### Longitudinal speed of sound, Young's modulus and formation energy of crystals of space group P4/mmm that contain sulfur

This table gives calculated longitudinal speed of sound, Young's modulus and formation energy for 9 crystals of space group P4/mmm that contain sulfur. The method is r2SCAN, and the calculations were done in the unnamed plane-wave code.

```
crystal,longitudinal speed of sound (km/s),Young's modulus (GPa),formation energy (eV/atom)
LaSc2S4I,4.8,44,-2.073
LaSc2S4Br,5.1,46,-2.156
LaSc2S4Cl,5.4,48,-2.219
Pb2SeS,3.5,76,-0.675
GaInS2,4.6,76,-0.487
Sn3PbSe3S,3.9,78,-0.458
Sn3PbSe2S2,4.0,79,-0.449
Sn3PbSeS3,4.1,80,-0.454
Ge2SeS,5.1,122,-0.131
```

The Young's modulus mostly follows the formation energy. A higher formation energy usually comes with a higher Young's modulus. Not every crystal fits. LaSc2S4I has the higher formation energy (−2.073 eV/atom, against −2.219 eV/atom for LaSc2S4Cl) but the lower Young's modulus (44 GPa, against 48 GPa).

These results say nothing about whether each crystal can actually be made. Some are known only from calculations.